**Minimum direct gaps for a set of crystals of space group I-4**

Listed are 7 crystals of space group I-4 and their minimum direct gaps. The calculations used LDA and were carried out in FLEUR. Before these calculations, the structures had been relaxed with PBE. Unlike the other columns, the mean atomic mass needs no calculation. The formula fixes it.

```
crystal    mean atomic mass (u)  minimum direct gap (eV)
GaInCu2S4                 54.98                      0.2
Zn4TeSe2S                 72.39                      0.9
BeCdSi2P4                 37.69                      1.4
ZnAl2Se4                  62.18                      1.9
ScAl2InN4                 33.72                      2.6
SnCO4                     32.45                      3.1
SiGeO4                    27.45                      4.5
```

As a rule here, the mean atomic mass is lower in crystals whose minimum direct gap is larger. Zn4TeSe2S and GaInCu2S4 go against this. Although Zn4TeSe2S has the larger minimum direct gap of the two (0.9 eV and 0.2 eV), its mean atomic mass of 72.39 u is higher than the 54.98 u of GaInCu2S4. Among these crystals, SiGeO4 has the largest minimum direct gap (4.5 eV) and GaInCu2S4 the smallest minimum direct gap (0.2 eV).